## Calculated change in volume per atom and distance to the site's neighbours of point defects in crystals that contain antimony

The change in volume per atom and distance to the site's neighbours in this table rest on calculations with PBE in Quantum ESPRESSO 7.5 and cover 11 point defects in crystals that contain antimony.

```
crystal,crystal structure,defect,change in volume (%),mean distance to neighbours (Å)
GaSb,zinc blende,25% Sn,8.750,2.9014
GaIn5SbP5,P3m1,20% Se,5.140,2.7683
GaAlSb2,P-4m2,25% Cd,1.904,2.7749
Ga4Sb3As,R3m,25% Si,0.846,2.6402
Ga5SbAs2P2,R3m,"Hg-doped, cell of 30 atoms",0.829,2.6242
Y2Pt2BiSb,R3m,"Pb-doped, cell of 24 atoms",0.789,2.9141
AlInSbP,R3m,"Sn-doped, cell of 28 atoms",0.127,2.6875
Al2Ga2Sb2AsP,Pm,25% Si,-0.054,2.5628
Li3LaSbP,P3m1,8.33% Mg,-0.364,2.9315
Bi7Sb,R3m,7.14% Ge,-3.289,2.8855
TaNbSb2,Imm2,25% Se,-3.824,2.7166
```

The change in volume per atom ranges from -3.824 % for TaNbSb2 with 25% Se to 8.750 % for GaSb with 25% Sn. The change in volume per atom and the distance to the site's neighbours show no clear relation in this table. Among the crystals that contain gallium, 6 in number, the change in volume per atom averages 2.902 %. Among the rest it averages -1.312 %.